**Band gap and mean nearest-neighbour distance of crystals that contain selenium**

Using VASP with SCAN, we computed the band gap and mean nearest-neighbour distance of 7 crystals that contain selenium. The results are listed in the table. The column with the mean atomic mass was added from the formulas and was not an output of the calculations.

```
crystal	band gap (eV)	mean nearest-neighbour distance (Å)	mean atomic mass (u)
RuSe2 (Pa-3)	0.7	2.463	86
In2Se3 (Imm2)	0.6	2.563	93
CdSe (P3_121)	0.4	2.654	96
CdSe (NiAs type)	0.4	2.852	96
ZrSeS (Imma)	0.3	2.611	67
SnSe2 (rutile)	0.0	2.661	92
KNbSe3 (cubic perovskite)	0.0	2.754	74
```

I found that a larger band gap usually went together with a smaller mean nearest-neighbour distance. CdSe (NiAs type) and SnSe2 went against this. With 0.4 eV, CdSe (NiAs type) had a larger band gap than SnSe2, which had 0.0 eV. Even so, the mean nearest-neighbour distance of CdSe (NiAs type), 2.852 Å, was larger than that of SnSe2, 2.661 Å.